Degree of spin polarisation near the Fermi level and density of states near the Fermi level of crystals that contain oxygen

This table contains calculated values of the degree of spin polarisation near the Fermi level and density of states near the Fermi level for 16 crystals that contain oxygen. The calculations were made with LDA+U in GPAW. Relaxation of the crystal structures had been carried out with PBEsol in advance. Mean atomic masses are taken from the chemical formula and are not results of the calculations.

| crystal | mean atomic mass (u) | degree of spin polarisation (%) | DOS within 0.2 eV of the Fermi level (states/eV per atom) |
|---|---|---|---|
| CoHgSeO (P3m1) | 88.6 | 12.1 | 0.439 |
| CoRuBi2O6 (P4/mmm) | 67.4 | 45.2 | 0.554 |
| FeRuBi2O6 (C2/m) | 67.1 | 15.3 | 0.503 |
| TiFeBi2O6 (C2/m) | 61.8 | 40.4 | 0.320 |
| VPbO3 (cubic perovskite) | 61.2 | 100.0 | 0.292 |
| AlFeBi2O6 (C2/m) | 59.7 | 2.1 | 0.047 |
| V2TeO2 (I4_1md) | 52.3 | 70.9 | 0.357 |
| Ba2FeMoO6 (Fm-3m) | 52.2 | 98.6 | 0.175 |
| SrCoO3 (cubic perovskite) | 38.9 | 61.9 | 0.554 |
| Sr2MnFeO6 (P4/mmm) | 38.2 | 9.8 | 0.207 |
| MnCoCu2O4 (I-4m2) | 38.1 | 36.3 | 0.538 |
| SrCaCo2O5 (Pmmm) | 36.2 | 43.1 | 0.131 |
| NaCoO2 (Pmmn) | 28.5 | 95.8 | 0.130 |
| TiVO4 (I-4m2) | 27.1 | 100.0 | 0.537 |
| MgFeO3 (R-3) | 25.6 | 100.0 | 0.314 |
| VMnB2O6 (R-3) | 22.3 | 100.0 | 0.330 |

Sorting by the mean atomic mass does not bring the density of states near the Fermi level into any recognisable order. A similar mean atomic mass does not imply a similar density of states near the Fermi level: SrCoO3 and Sr2MnFeO6 have 38.9 u and 38.2 u but 0.554 states/eV per atom and 0.207 states/eV per atom.